Below are calculated values of the ionisation energy and band gap for 15 films with (11-20) faces. The method throughout was HSE06@PBE, run in GPAW. These runs used structures relaxed previously with PBEsol.

```json
[
  {"crystal": "Al2SbP(11-20)", "crystal structure": "P3m1", "film": "6.1 Å", "ionisation energy (eV)": 5.4, "band gap (eV)": 1.07},
  {"crystal": "SiC3(11-20)", "crystal structure": "R3m", "film": "5.6 Å", "ionisation energy (eV)": 5.6, "band gap (eV)": 1.20},
  {"crystal": "AlGaInAs3(11-20)", "crystal structure": "P3m1", "film": "8.2 Å", "ionisation energy (eV)": 5.5, "band gap (eV)": 1.71},
  {"crystal": "Al2AsP(11-20)", "crystal structure": "R3m", "film": "11.8 Å", "ionisation energy (eV)": 5.9, "band gap (eV)": 1.75},
  {"crystal": "SiGe2(11-20)", "crystal structure": "P3m1", "film": "7.9 Å, H-capped", "ionisation energy (eV)": 4.9, "band gap (eV)": 1.83},
  {"crystal": "YHSe(11-20)", "crystal structure": "P-6m2", "film": "5.7 Å", "ionisation energy (eV)": 4.8, "band gap (eV)": 2.03},
  {"crystal": "CdS(11-20)", "crystal structure": "NiAs type", "film": "11.5 Å", "ionisation energy (eV)": 6.8, "band gap (eV)": 2.26},
  {"crystal": "AlP(11-20)", "crystal structure": "wurtzite", "film": "13.5 Å", "ionisation energy (eV)": 6.2, "band gap (eV)": 2.49},
  {"crystal": "MgSiN2(11-20)", "crystal structure": "R3m", "film": "4.6 Å", "ionisation energy (eV)": 6.0, "band gap (eV)": 2.57},
  {"crystal": "Zn2HgTe3(11-20)", "crystal structure": "P3m1", "film": "4.4 Å", "ionisation energy (eV)": 5.7, "band gap (eV)": 2.66},
  {"crystal": "Si3Ge(11-20)", "crystal structure": "R3m", "film": "3.9 Å, H-capped", "ionisation energy (eV)": 5.5, "band gap (eV)": 2.85},
  {"crystal": "Mg3TeSeS(11-20)", "crystal structure": "P3m1", "film": "8.5 Å", "ionisation energy (eV)": 6.2, "band gap (eV)": 3.12},
  {"crystal": "MgZnSe2(11-20)", "crystal structure": "P3m1", "film": "6.1 Å", "ionisation energy (eV)": 6.6, "band gap (eV)": 3.46},
  {"crystal": "AlGaO3(11-20)", "crystal structure": "R-3", "film": "7.3 Å", "ionisation energy (eV)": 8.4, "band gap (eV)": 4.07},
  {"crystal": "MgO(11-20)", "crystal structure": "P6_3/mmc", "film": "5.2 Å", "ionisation energy (eV)": 6.6, "band gap (eV)": 4.55}
]
```

Of the crystals listed, MgO(11-20) has the largest band gap, at 4.55 eV, whilst Al2SbP(11-20) has the smallest, at 1.07 eV. Taken across the table, the crystals with the higher ionisation energy mostly show the larger band gap too.

Compare SiC3(11-20) and YHSe(11-20). Although SiC3(11-20) has the higher ionisation energy (5.6 eV, with 4.8 eV for YHSe(11-20)), its band gap is smaller, at 1.20 eV against 2.03 eV. Although the ionisation energy of SiC3(11-20) (5.6 eV) is close to that of Si3Ge(11-20) (5.5 eV), the band gap is quite different, 1.20 eV for SiC3(11-20) and 2.85 eV for Si3Ge(11-20).